## Data set: density and volume per atom of crystals that contain silicon

Each row holds one of 13 crystals that contain silicon, with its density and volume per atom as calculated by LDA in VASP.

| crystal | structure | density (g/cm³) | volume per atom (Å³) |
|---|---|---|---|
| Ni3PtSi4 | R3 | 8.483 | 11.8 |
| PdPt3Si3Ge | Pm | 11.782 | 14.9 |
| Ni2PtSi3 | P-4m2 | 8.252 | 13.3 |
| BaSrSi12 | Amm2 | 3.518 | 18.9 |
| Ru3Si2 | P-6m2 | 8.385 | 14.2 |
| W2MoSi6 | C222 | 8.862 | 13.2 |
| SiGePb6O2 | P4/mmm | 9.845 | 23.2 |
| Co2Pt2Si3Ge | Pm | 10.463 | 13.2 |
| NiPtRuSi6 | P3m1 | 6.690 | 14.4 |
| CoNi3Si8 | R-3m | 5.042 | 12.6 |
| TiSi | Cmmm | 4.565 | 13.8 |
| SiSnSe4 | P-3m1 | 3.024 | 42.3 |
| Ti2Pt2SiGe | P-4m2 | 9.749 | 16.7 |

The volume per atom varies without any clear dependence on the density. Density equals the mean atomic mass divided by the volume per atom. With mass in u and volume in Å³, multiplying by 1.6605 gives g/cm³. At 42.3 Å³, the volume per atom of SiSnSe4 is the largest in the table. Ni3PtSi4 sits at the other end with 11.8 Å³. Whether all of these crystals can be made lies outside what these calculations show. Some are known only on paper.